Using FLEUR with LDA, we calculated the Fermi velocity and density of states at the Fermi level for 8 crystals of two elements. The table shows what came out. The geometries were not relaxed in this step, but earlier with PBE+D3(BJ). Note for the mean atomic mass: it comes from the formula alone, not from the calculations.

\begin{tabular}{lrrrr}
\hline
crystal & structure & mean Fermi velocity (×10⁵ m/s) & mean atomic mass (u) & DOS at the Fermi level (states/eV per atom) \\
\hline
VTe2 & CdI2 type & 2.900 & 102 & 0.9 \\
GaS & zinc blende & 3.600 & 51 & 0.9 \\
IrSe2 & CdI2 type & 4.535 & 117 & 0.6 \\
IrS2 & CdI2 type & 4.729 & 85 & 0.5 \\
InAs & P4/nmm & 5.186 & 95 & 0.2 \\
SiTe2 & CdI2 type & 5.498 & 94 & 0.5 \\
IrTe2 & CdI2 type & 5.998 & 149 & 0.6 \\
GaS & rock salt & 8.902 & 51 & 0.4 \\
\hline
\end{tabular}

Crystals with a higher density of states at the Fermi level mostly have a lower Fermi velocity. Not every pair fits. IrTe2 has a density of states at the Fermi level of 0.6 states/eV per atom and IrS2 one of 0.5 states/eV per atom, so the density of states at the Fermi level of IrTe2 is higher, but the Fermi velocity of IrTe2 is higher: 5.998 ×10⁵ m/s, compared with 4.729 ×10⁵ m/s for IrS2.